For 11 crystals of three elements, the minimum optical phonon frequency, Young's modulus and band gap were calculated with GFN1-xTB in tblite 0.8.0. The values are given below.

```
crystal   structure  min. optical phonon at Γ (cm⁻¹)  Young's modulus (GPa)  band gap (eV)
B2PN          I-42d                              378                    480           2.90
TiSi5N8       F-43m                              226                    336           1.51
Si3SnC4        Pmm2                              144                    294           1.74
GaB3P4        P-43m                              132                    195           0.16
Si5SnC6          Pm                              122                    308           1.69
Ti3SeS2       P-6m2                               90                    102           0.00
LiTi2Se4     spinel                               81                     61           0.00
B3PN2           R32                               22                     97           2.05
WMoSe4        P-6m2                               20                     74           1.10
LiCdC12      P6/mmm                               18                    169           0.00
B6PN5         P-6m2                             -875                    142           0.00
```

Crystals with a higher Young's modulus mostly have a higher minimum optical phonon frequency as well. Against the tendency, the minimum optical phonon frequency of B6PN5 is lower than that of LiTi2Se4 (-875 cm⁻¹ against 81 cm⁻¹), although B6PN5 has the higher Young's modulus (142 GPa against 61 GPa). The minimum optical phonon frequency ranges from -875 cm⁻¹ for B6PN5 to 378 cm⁻¹ for B2PN.

Imaginary phonon frequencies are recorded in the table with a negative sign. Any such entry shows that the structure is not stable in this form.